Table of mean nearest-neighbour distance and surface energy for films with (100) faces

The table below lists the mean nearest-neighbour distance and surface energy of 17 films with (100) faces, calculated with PET-OMAD-S in UPET.

| crystal | crystal structure | film | mean nearest-neighbour distance (Å) | surface energy (J/m²) |
|---|---|---|---|---|
| YSc2InN4(100) | I-4m2 | 4.7 Å | 2.1698 | 0.979 |
| W5Mo(100) | C2/m | 18.9 Å | 2.6828 | 4.291 |
| AlCu3(100) | Pmmn | 8.3 Å | 2.5410 | 1.504 |
| Al2Ru(100) | I4/mmm | 15.6 Å | 2.5574 | 2.518 |
| In5Sb3As2(100) | I-4m2 | 9.2 Å | 2.7094 | 0.438 |
| SrCu2SiS4(100) | I-42m | 6.1 Å | 2.2859 | 0.353 |
| Be2Cd3TeS4(100) | I-4m2 | 7.7 Å | 2.2709 | 0.322 |
| TiAl4Cu(100) | P4/nmm | 6.1 Å | 2.5011 | 1.214 |
| TiAl2(100) | Cmmm | 7.9 Å | 2.7140 | 1.837 |
| Ga4InP5(100) | Imm2 | 5.9 Å | 2.3514 | 0.858 |
| MgAg3(100) | I4/mmm | 4.1 Å | 2.8184 | 1.122 |
| PdPt(100) | P4/nmm | 4.1 Å | 2.6423 | 2.070 |
| TiMo3CN(100) | Imm2 | 4.3 Å | 2.0684 | 2.232 |
| AlIn2Sb2N(100) | I-4m2 | 8.2 Å | 2.4009 | 0.427 |
| WMo3N2(100) | Imm2 | 8.4 Å | 2.0659 | 2.003 |
| Ba3LaAs2(100) | Immm | 9.3 Å | 3.1447 | 0.285 |
| Ga3Sb2As(100) | I-4m2 | 8.4 Å | 2.5448 | 0.529 |

The surface energy is highest for W5Mo(100) and lowest for Ba3LaAs2(100), with values of 4.291 J/m² and 0.285 J/m². For the crystals listed, the mean nearest-neighbour distance and the surface energy appear to be unrelated in any clear way.

Among the 3 crystals that contain molybdenum, the surface energy averages 2.842 J/m², while the others average 1.033 J/m². Although their mean nearest-neighbour distances are close (2.6828 Å for W5Mo(100), 2.7094 Å for In5Sb3As2(100)), the surface energies of W5Mo(100) and In5Sb3As2(100) differ clearly: 4.291 J/m² against 0.438 J/m².